For 6 crystals that contain caesium, the volume per atom, density and formation energy were calculated with revPBE+D3(BJ), using CP2K 2026.2, and the results are collected in the following table.

```
crystal,volume per atom (Å³),density (g/cm³),formation energy (eV/atom)
Cs2LiInI6 (P4/mmm),42.6,4.48,-1.42
Cs2LiSbBr6 (P4/mmm),35.1,4.14,-1.50
Cs2LiInBr6 (P4/mmm),34.2,4.21,-1.63
Cs2Li2Br3Cl (P4mm),32.7,3.53,-1.97
Cs2Li2BrCl3 (P-4m2),30.2,3.20,-2.05
Cs2LiInCl6 (P4/mmm),29.4,3.39,-1.79
```

The table shows a broad tendency for the volume per atom to follow the density: where the density is higher, the volume per atom is usually larger too. Cs2LiInBr6 departs from this tendency. Its density is higher than that of Cs2LiSbBr6 (4.21 g/cm³ against 4.14 g/cm³), yet its volume per atom is smaller (34.2 Å³ against 35.1 Å³). The relation used throughout is that density equals mean atomic mass divided by volume per atom, where a mass in u and a volume in Å³ give g/cm³ after multiplication by 1.6605. A mean volume per atom of 30.8 Å³ is found for the 3 crystals that contain chlorine, as against 37.3 Å³ for the rest of the table. In the series Cs2LiInCl6 29.4 Å³, Cs2LiInBr6 34.2 Å³, Cs2LiInI6 42.6 Å³, a single element is replaced by the next one down its group, and the volume per atom rises at each step.